### Notes on crystals that contain gallium: Poisson's ratio, mean nearest-neighbour distance and transverse speed of sound

We look at 17 crystals that contain gallium in this table. The Poisson's ratio, mean nearest-neighbour distance and transverse speed of sound were calculated with PBEsol, using VASP 6.6.1. The mean atomic mass is listed for comparison. It is worked out from the formula alone.

| crystal | structure | Poisson's ratio | mean atomic mass (u) | mean nearest-neighbour distance (Å) | transverse speed of sound (km/s) |
|---|---|---|---|---|---|
| GaInSbP | P4mm | 0.3760 | 84.32 | 2.59 | 1.5 |
| Ga2In2Bi3As | Pmm2 | 0.3168 | 133.87 | 2.70 | 1.6 |
| Ga2CdSe4 | I-4 | 0.2650 | 81.11 | 2.45 | 2.0 |
| Al2GaIn3Sb6 | P31m | 0.2823 | 99.89 | 2.70 | 2.1 |
| AlGa2InSb4 | P3m1 | 0.2786 | 96.04 | 2.68 | 2.2 |
| AlGaAg2S4 | I-4 | 0.3669 | 55.09 | 2.33 | 2.2 |
| Al3GaBiSb3 | Pmm2 | 0.2682 | 90.62 | 2.67 | 2.3 |
| GaInCu2O4 | P-3m1 | 0.3640 | 46.95 | 1.90 | 2.6 |
| GaIn2AsP2 | Imm2 | 0.2764 | 72.71 | 2.44 | 2.7 |
| AlGaSbAs | Pmm2 | 0.2613 | 73.35 | 2.53 | 2.7 |
| Al2Ga2InAs5 | R3m | 0.2625 | 68.28 | 2.47 | 2.8 |
| Ga3AlAs4 | P-4m2 | 0.2500 | 66.98 | 2.45 | 2.9 |
| AlGa2PN2 | P3m1 | 0.2894 | 37.57 | 2.00 | 3.8 |
| Ga4InN5 | I-4 | 0.2760 | 46.37 | 1.97 | 3.8 |
| Sr2GaSbO6 | Fm-3m | 0.2518 | 46.27 | 2.13 | 3.9 |
| AlGa4N5 | I-4 | 0.2606 | 37.59 | 1.92 | 4.4 |
| Na2AlGaO4 | C2/m | 0.2336 | 25.84 | 2.06 | 4.5 |

The highest Poisson's ratio belongs to GaInSbP (0.3760). The lowest Poisson's ratio belongs to Na2AlGaO4 (0.2336). In most cases a higher transverse speed of sound goes with a lower Poisson's ratio. AlGa2PN2 and Ga2CdSe4 break the pattern. AlGa2PN2 has the higher transverse speed of sound, at 3.8 km/s against 2.0 km/s. Its Poisson's ratio, 0.2894, is higher than the 0.2650 of Ga2CdSe4. Calculations like these do not tell us whether all of these crystals can be made. Some exist only on paper.